I ran PET-OMat-S calculations in UPET 0.3.1 for 12 crystals of space group Cm. The table gives their density, shear modulus and formation energy.

| crystal | density (g/cm³) | shear modulus (GPa) | formation energy (eV/atom) |
|---|---|---|---|
| MgZn2CdSe3S | 4.446 | 21 | −0.840 |
| AlB4P5 | 2.808 | 103 | −0.318 |
| Nb3VC2N2 | 7.293 | 166 | −0.651 |
| AlNiCu | 6.760 | 52 | −0.276 |
| Ge6SnPbTe8 | 6.167 | 18 | −0.156 |
| AlGa2Cd3As3Se3 | 5.041 | 25 | −0.472 |
| In5BiSb4 | 5.661 | 14 | −0.082 |
| CdSnPbSe3 | 6.834 | 17 | −0.483 |
| Al3GaInBP6 | 3.200 | 43 | −0.356 |
| Si7GeSn2C2 | 3.914 | 46 | 0.328 |
| Al2Ga3Sb4P | 4.624 | 30 | −0.180 |
| Ta3Si5Ge | 9.271 | 112 | −0.346 |

The shear modulus of Nb3VC2N2 is the highest here, 166 GPa. The shear modulus of In5BiSb4 is the lowest, 14 GPa. Sorting by formation energy doesn't bring the shear modulus into any clear order. The 3 crystals that contain selenium have a mean shear modulus of 21 GPa. The others average 65 GPa.

Calculations like these do not show whether all of these crystals can be made. Some of them exist only on paper.